Calculated band gap and ionisation energy for sheets that contain chlorine

Below are band gap and ionisation energy of 6 sheets that contain chlorine. None of the values is measured. They were computed in SIESTA 5.4.2 with vdW-DF-cx.

| crystal | form | band gap (eV) | ionisation energy (eV) |
|---|---|---|---|
| CrCl3 | 2 layers | 1.7 | 6.432 |
| ZrNCl | single layer | 1.8 | 6.702 |
| ZnCl2 | 5 layers | 3.9 | 7.693 |
| AlCl3 | 2 layers | 5.2 | 7.731 |
| CdCl2 | 4 layers | 3.7 | 7.865 |
| YCl3 | single layer | 4.9 | 8.300 |

At the top of the band gap range is AlCl3, with 5.2 eV. At the bottom is CrCl3, with 1.7 eV. The trend is positive. A higher ionisation energy usually comes with a larger band gap. The trend fails for CdCl2 and ZnCl2. By ionisation energy, CdCl2 is ahead: 7.865 eV against 7.693 eV. By band gap, the result is smaller for CdCl2: 3.7 eV against 3.9 eV.